GPAW was used to calculate the volume per atom, density and band gap of 9 crystals that contain gallium with r2SCAN+D3(BJ), and the results were entered in the table. The mean atomic mass was not a calculated result. It followed directly from the chemical formula.

| crystal | structure | volume per atom (Å³) | mean atomic mass (u) | density (g/cm³) | band gap (eV) |
|---|---|---|---|---|---|
| GaTe | zinc blende | 34.236 | 98.66 | 4.785 | 0.00 |
| GaInTe2 | P3m1 | 32.824 | 109.94 | 5.561 | 0.63 |
| GaTe | P-6m2 | 30.208 | 98.66 | 5.423 | 0.72 |
| Ga2TlP3 | I-4m2 | 22.321 | 72.79 | 5.415 | 1.02 |
| AlGaBP3 | P3m1 | 17.444 | 33.41 | 3.180 | 1.26 |
| Li4AlGa3C4 | P-43m | 10.041 | 26.00 | 4.299 | 1.45 |
| Al5GaAs3P3 | Pmm2 | 21.447 | 43.53 | 3.370 | 1.56 |
| Al5GaAs6 | Pmm2 | 22.634 | 54.51 | 3.999 | 1.77 |
| AlGa3P4 | P3m1 | 20.316 | 45.01 | 3.679 | 1.79 |

The band gap ranged from 0.00 eV for GaTe (zinc blende) to 1.79 eV for AlGa3P4. The table showed a tendency for crystals of higher density to have a smaller band gap. Compared with AlGaBP3, Al5GaAs6 had a higher density, 3.999 g/cm³ against 3.180 g/cm³, but a larger band gap, 1.77 eV against 1.26 eV, contrary to the tendency. The 3 crystals that contain tellurium had a mean band gap of 0.45 eV, the others a mean of 1.48 eV.